## Results for crystals that contain magnesium: transverse speed of sound and density

The table lists the transverse speed of sound and density of 10 crystals that contain magnesium, calculated with PBE in GPAW 26.7.0.

| crystal | transverse speed of sound (km/s) | density (g/cm³) |
|---|---|---|
| LiMgAl (half-Heusler) | 1.9 | 1.5 |
| MgAl (R-3m) | 3.6 | 2.2 |
| LiMg2Zn (Heusler) | 3.4 | 2.8 |
| Mg6SiGeSn (Imm2) | 3.6 | 2.9 |
| MgSe (zinc blende) | 2.3 | 3.2 |
| LiMgSn (half-Heusler) | 1.9 | 3.7 |
| MgCd2Te2Se (P3m1) | 1.7 | 4.9 |
| MgHgTeSe (R3m) | 1.5 | 5.5 |
| MgHg2Te3 (I-4m2) | 1.4 | 6.2 |
| MgCd3 (P-6m2) | 1.2 | 6.8 |

The density ranges from 1.5 g/cm³ for LiMgAl to 6.8 g/cm³ for MgCd3. Where the density is higher, the transverse speed of sound is usually lower. The tendency does not hold for Mg6SiGeSn and LiMgAl. With 2.9 g/cm³ against 1.5 g/cm³, Mg6SiGeSn leads in density, while its transverse speed of sound of 3.6 km/s is higher than the 1.9 km/s of LiMgAl. The 3 crystals that contain tellurium have a mean density of 5.5 g/cm³, the others a mean of 3.3 g/cm³.